# Calculated net spin moments per atom of crystals that contain titanium

Listed below are 15 crystals that contain titanium together with their net spin moments per atom. These values were obtained from calculations with RPBE performed in Quantum ESPRESSO. The crystal structures had been relaxed beforehand with PBE. Unlike the other columns, the mean atomic mass was derived from the formula of each crystal rather than calculated.

| crystal | net moment per atom (μB) | mean atomic mass (u) |
|---|---|---|
| TiNbPb2O6 (P4/mmm) | 0.052 | 65.12 |
| TiFeBi2O6 (Amm2) | 0.400 | 61.77 |
| TiCoGe (P-62m) | 0.074 | 59.81 |
| HfTiCrN3 (P3m1) | 0.336 | 53.40 |
| TiIrMo2O8 (P2/m) | 0.001 | 46.66 |
| La3TiAl2O9 (P4/mmm) | 0.051 | 44.17 |
| TiCrMoN3 (P3m1) | 0.363 | 39.64 |
| ZrTiCrN3 (P3m1) | 0.361 | 38.85 |
| TiNbV2O8 (Cmmm) | 0.250 | 30.89 |
| TiNbV2O8 (Pmmm) | 0.233 | 30.89 |
| TiMnO3 (R-3) | 1.000 | 30.16 |
| TiVO3 (R-3) | 0.285 | 29.36 |
| TiVO4 (Imm2) | 0.166 | 27.13 |
| TiVO4 (P2) | 0.167 | 27.13 |
| TiVO4 (I-4m2) | 0.166 | 27.13 |

For these crystals, the net spin moment per atom was not a useful guide to the mean atomic mass, as the two showed no clear relation. For TiNbPb2O6 and La3TiAl2O9, the net spin moment per atom nearly coincided (0.052 μB against 0.051 μB), but the mean atomic mass did not (65.12 u against 44.17 u). The net spin moment per atom was largest for TiMnO3, at 1.000 μB, and smallest for TiIrMo2O8, at 0.001 μB.